Below are 10 crystals of three elements. For each, the table gives maximum atomic spin moment and density of states near the Fermi level, calculated with PBEsol in VASP.

```
crystal	structure	max. spin moment of an atom (μB)	DOS within 0.2 eV of the Fermi level (states/eV per atom)
Hf2Ti2N3	R3m	0.13	0.617
Al4Co2Ni	Cm	0.40	0.492
VFeO4	Cmmm	1.41	0.696
Co2TeO	P3m1	2.08	0.712
MnMoO4	Cmmm	2.37	0.531
Fe3Ni2Pt	C2/m	2.65	0.608
Fe5Ni3Pt2	P2/m	2.67	0.657
NdCdAu	P6_3/mmc	3.17	2.502
Mn2Co3S2	R-3m	3.54	0.815
TbYNi4	F-43m	5.78	1.720
```

Compare the two ends. NdCdAu shows the highest density of states near the Fermi level, 2.502 states/eV per atom. Al4Co2Ni shows the lowest density of states near the Fermi level, 0.492 states/eV per atom. As a rule, a higher density of states near the Fermi level goes with a larger maximum atomic spin moment. Some crystals may not follow it. Not every crystal fits. VFeO4 has a higher density of states near the Fermi level than Fe3Ni2Pt (0.696 states/eV per atom against 0.608 states/eV per atom), but a smaller maximum atomic spin moment (1.41 μB against 2.65 μB). A similar density of states near the Fermi level does not mean a similar maximum atomic spin moment. Hf2Ti2N3 and Fe3Ni2Pt show this: 0.617 states/eV per atom and 0.608 states/eV per atom, but 0.13 μB and 2.65 μB.